**Values of lattice parameter a, density and formation energy across crystals of space group P6_3mc that contain bismuth**

The table below holds the lattice parameter a, density and formation energy of 9 crystals of space group P6_3mc that contain bismuth, obtained from PBE+D3(BJ) calculations performed in GPAW. The mean atomic mass requires no calculation, as the formula determines it.

\begin{tabular}{lrrrr}
\hline
crystal & a (Å) & mean atomic mass (u) & density (g/cm³) & formation energy (eV/atom) \\
\hline
VBiC2 & 3.351 & 71.0 & 7.103 & 0.933 \\
TaBiC2 & 3.445 & 103.5 & 9.426 & 0.789 \\
NbBiC2 & 3.455 & 81.5 & 7.378 & 0.766 \\
NbSi2Bi & 3.897 & 89.5 & 5.801 & 0.727 \\
BiTeCl & 4.237 & 124.0 & 6.399 & -0.635 \\
GaInBiF & 4.393 & 103.1 & 6.147 & -0.546 \\
GaInBiCl & 4.765 & 107.2 & 5.633 & -0.306 \\
GaInBiBr & 4.885 & 118.4 & 5.914 & -0.246 \\
GaInBiI & 5.076 & 130.1 & 6.014 & -0.128 \\
\hline
\end{tabular}

The lattice parameter a spans from 3.351 Å for VBiC2 to 5.076 Å for GaInBiI. Crystals with a larger lattice parameter a tend to have a higher mean atomic mass as well. The trend does not hold for NbSi2Bi and TaBiC2. Although the lattice parameter a of NbSi2Bi is larger (3.897 Å versus 3.445 Å), its mean atomic mass, 89.5 u, is lower than that of TaBiC2, 103.5 u. A mean lattice parameter a of 3.417 Å is found for the 3 crystals that contain carbon, against 4.542 Å for all others.